### Calculated formation energy and Debye temperature for crystals that contain mercury

This table gives calculated values of the formation energy and Debye temperature for 6 crystals that contain mercury. All calculations were carried out with RPBE in SIESTA.

```json
[
  {"crystal": "Rb2CdHgF6", "structure": "Fm-3m", "formation energy (eV/atom)": -2.47, "elastic Debye temperature (K)": 242},
  {"crystal": "MgHgTeSe", "structure": "R3m", "formation energy (eV/atom)": -0.66, "elastic Debye temperature (K)": 155},
  {"crystal": "CdHgSeS", "structure": "P3m1", "formation energy (eV/atom)": -0.46, "elastic Debye temperature (K)": 164},
  {"crystal": "Hg4TeS3", "structure": "P-4m2", "formation energy (eV/atom)": -0.40, "elastic Debye temperature (K)": 163},
  {"crystal": "NaAuHg", "structure": "P-6m2", "formation energy (eV/atom)": -0.33, "elastic Debye temperature (K)": 134},
  {"crystal": "NaLiHg", "structure": "P-6m2", "formation energy (eV/atom)": -0.23, "elastic Debye temperature (K)": 145}
]
```

The formation energy and the Debye temperature broadly move in opposite directions. A crystal with a higher formation energy will usually have a lower Debye temperature, though not always. The trend does not hold everywhere. Compare CdHgSeS and MgHgTeSe, with a formation energy of −0.46 eV/atom and −0.66 eV/atom respectively. Although CdHgSeS has the higher formation energy, its Debye temperature of 164 K is higher than the 155 K found for MgHgTeSe. The highest Debye temperature here is that of Rb2CdHgF6, 242 K, and the lowest is found for NaAuHg, 134 K.

Not all of these crystals are necessarily obtainable in practice. Some exist only on paper, and calculations like these cannot settle the question.